## Computed band gaps for a set of crystals that contain molybdenum

Listed here are 10 crystals that contain molybdenum together with their band gaps, as calculated in GPAW at the GLLB-SC level. The geometries come from an earlier relaxation with PBE. The mean atomic mass column is derived from the formula, not from the calculations.

| crystal | structure | band gap (eV) | mean atomic mass (u) |
|---|---|---|---|
| CaMoO4 | I4_1/a | 5.5 | 33.34 |
| Ca2WMoO8 | C2 | 5.3 | 40.66 |
| MoTe3O12 | R-3 | 3.3 | 41.92 |
| WMo2TeO12 | I4mm | 2.5 | 43.46 |
| WMoO6 | Amm2 | 3.0 | 46.97 |
| WMoO6 | P4mm | 1.5 | 46.97 |
| HfMoO5 | Pm | 1.7 | 50.63 |
| MgMoPb2O6 | I4/m | 2.7 | 63.06 |
| MoSBr | F-43m | 1.6 | 69.30 |
| MoTeBr | F-43m | 1.0 | 101.15 |

CaMoO4 has the largest band gap in the table, at 5.5 eV, while MoTeBr has the smallest, at 1.0 eV. As a rule, though not always, a higher mean atomic mass comes with a smaller band gap. MgMoPb2O6 and WMoO6 (P4mm) run against this trend. The mean atomic mass of MgMoPb2O6 is higher (63.06 u versus 46.97 u), while its band gap is larger (2.7 eV versus 1.5 eV).